For 13 films that contain tellurium, the density of states near the Fermi level and work function were calculated with PBEsol, using VASP, and the results are collected in the following table. Before the values were computed, the structures were relaxed with PBE.

| crystal | crystal structure | film | DOS within 0.2 eV of the Fermi level (states/eV per atom) | work function (eV) |
|---|---|---|---|---|
| PtSn3Te8(10-10) | P-3m1 | 3.7 Å | 0.27 | 4.66 |
| Sc2Te2Se(11-20) | P-6m2 | 6.5 Å | 0.37 | 4.17 |
| PtTeSe(11-20) | P3m1 | 9.8 Å | 0.38 | 5.02 |
| Pd3Te4S2(10-10) | – | 11 Å, S at the surface | 0.42 | 5.29 |
| PtTe2(10-10) | – | 10 Å, Te at the surface | 0.48 | 4.90 |
| InTe(001) | rock salt | 15.7 Å | 0.49 | 4.58 |
| Pd3Te4Se2(10-10) | – | 11 Å, Se at the surface | 0.52 | 5.27 |
| Ca2Pd3Te5(11-20) | – | 10 Å, Ca at the surface | 0.53 | 3.97 |
| CoTe2(010) | Pnnm | 15.7 Å | 0.57 | 4.81 |
| PdTe(11-20) | – | 10 Å, Pd at the surface | 0.59 | 4.75 |
| Ni2Pd3Te5(11-20) | – | 10 Å, Ni at the surface | 0.61 | 4.70 |
| Pt3Te4Se2(10-10) | – | 10 Å, Se at the surface | 0.63 | 5.30 |
| ZrTe(001) | Pnma | 3.5 Å | 1.81 | 4.11 |

The largest work function in the table is found for Pt3Te4Se2(10-10), at 5.30 eV, and the smallest work function for Ca2Pd3Te5(11-20), at 3.97 eV. If the crystals are sorted by work function, the values of density of states near the Fermi level show no recognisable trend.